The following table holds calculated values. It gives the maximum atomic spin moment and formation energy for 17 crystals that contain manganese. The calculations used PBEsol in VASP. The formula of each crystal gives its mean atomic mass. No calculation is involved in that value. Whether each of these crystals can be made is not shown by these calculations. Some have so far existed only on paper.

```json
[
  {"crystal": "RbKMn2F6", "structure": "Fm-3m", "mean atomic mass (u)": 34.84, "max. spin moment of an atom (μB)": 4.46, "formation energy (eV/atom)": -2.549},
  {"crystal": "MnAg3", "structure": "P4/mmm", "mean atomic mass (u)": 94.64, "max. spin moment of an atom (μB)": 4.02, "formation energy (eV/atom)": 0.215},
  {"crystal": "Ba2MnCu2Se2O2", "structure": "I4/mmm", "mean atomic mass (u)": 71.85, "max. spin moment of an atom (μB)": 3.79, "formation energy (eV/atom)": -1.453},
  {"crystal": "MnAgPtGe", "structure": "F-43m", "mean atomic mass (u)": 107.63, "max. spin moment of an atom (μB)": 3.76, "formation energy (eV/atom)": -0.048},
  {"crystal": "Mn2FeAgO6", "structure": "R3", "mean atomic mass (u)": 36.96, "max. spin moment of an atom (μB)": 3.65, "formation energy (eV/atom)": -1.356},
  {"crystal": "Mn2PdPt", "structure": "C2/m", "mean atomic mass (u)": 102.84, "max. spin moment of an atom (μB)": 3.63, "formation energy (eV/atom)": 0.000},
  {"crystal": "MnFeSeS", "structure": "R3m", "mean atomic mass (u)": 55.45, "max. spin moment of an atom (μB)": 3.47, "formation energy (eV/atom)": -0.256},
  {"crystal": "MnNiSeS", "structure": "R3m", "mean atomic mass (u)": 56.17, "max. spin moment of an atom (μB)": 3.37, "formation energy (eV/atom)": -0.323},
  {"crystal": "MnPdBiSb", "structure": "P3m1", "mean atomic mass (u)": 123.02, "max. spin moment of an atom (μB)": 3.36, "formation energy (eV/atom)": -0.104},
  {"crystal": "VMnNi6", "structure": "Pmm2", "mean atomic mass (u)": 57.25, "max. spin moment of an atom (μB)": 2.87, "formation energy (eV/atom)": -0.159},
  {"crystal": "Sr2MnFeO6", "structure": "Fm-3m", "mean atomic mass (u)": 38.20, "max. spin moment of an atom (μB)": 2.82, "formation energy (eV/atom)": -2.218},
  {"crystal": "Ti3MnS6", "structure": "R-3", "mean atomic mass (u)": 39.09, "max. spin moment of an atom (μB)": 2.81, "formation energy (eV/atom)": -1.340},
  {"crystal": "Rb2MnF6", "structure": "Fm-3m", "mean atomic mass (u)": 37.76, "max. spin moment of an atom (μB)": 2.70, "formation energy (eV/atom)": -2.721},
  {"crystal": "Mn2Co3Ni3", "structure": "P-4m2", "mean atomic mass (u)": 57.84, "max. spin moment of an atom (μB)": 2.62, "formation energy (eV/atom)": -0.001},
  {"crystal": "Mn3Fe6SiGe2", "structure": "Immm", "mean atomic mass (u)": 56.10, "max. spin moment of an atom (μB)": 2.53, "formation energy (eV/atom)": -0.261},
  {"crystal": "MnMoAsP", "structure": "P3m1", "mean atomic mass (u)": 64.20, "max. spin moment of an atom (μB)": 1.85, "formation energy (eV/atom)": -0.447},
  {"crystal": "Mn6GaInC2", "structure": "R-3m", "mean atomic mass (u)": 53.82, "max. spin moment of an atom (μB)": 1.48, "formation energy (eV/atom)": -0.115}
]
```

The highest formation energy belongs to MnAg3. The lowest formation energy belongs to Rb2MnF6. As a rule, a higher mean atomic mass goes with a higher formation energy in this table. Compare Ba2MnCu2Se2O2 with Mn6GaInC2. The mean atomic mass is higher for Ba2MnCu2Se2O2 (71.85 u against 53.82 u). The formation energy is lower for Ba2MnCu2Se2O2 (-1.453 eV/atom against -0.115 eV/atom). This runs against the tendency. The 3 crystals that contain oxygen have a mean formation energy of -1.676 eV/atom. The remaining crystals have a mean of -0.579 eV/atom.